Crystals of space group Amm2 that contain tin: volume per atom and density

Calculated values of volume per atom and density are given for 11 crystals of space group Amm2 that contain tin. The calculations used PBEsol in GPAW 26.7.0.

| crystal | volume per atom (Å³) | density (g/cm³) |
|---|---|---|
| Si5Ge2Sn | 22.33 | 3.8 |
| Si5GeSnC | 17.83 | 4.0 |
| Si3SnC4 | 11.67 | 4.5 |
| SrTiSi2Sn2 | 22.23 | 5.3 |
| CdSnSbCl | 25.07 | 6.4 |
| Cu4Hg2GeSnSe8 | 23.59 | 6.5 |
| Zr2HfSnO8 | 11.13 | 7.6 |
| In2Cu3Sn | 17.63 | 8.5 |
| Au4SiSnSb4 | 23.42 | 10.1 |
| Cu5AuSn2 | 14.81 | 10.5 |
| AgAu2Sn | 18.48 | 13.9 |

Values of density range from 3.8 g/cm³ for Si5Ge2Sn to 13.9 g/cm³ for AgAu2Sn. No clear link between the volume per atom and the density appears in these data. For reference, density is mean atomic mass divided by volume per atom, and with u and Å³ the conversion to g/cm³ is a factor of 1.6605.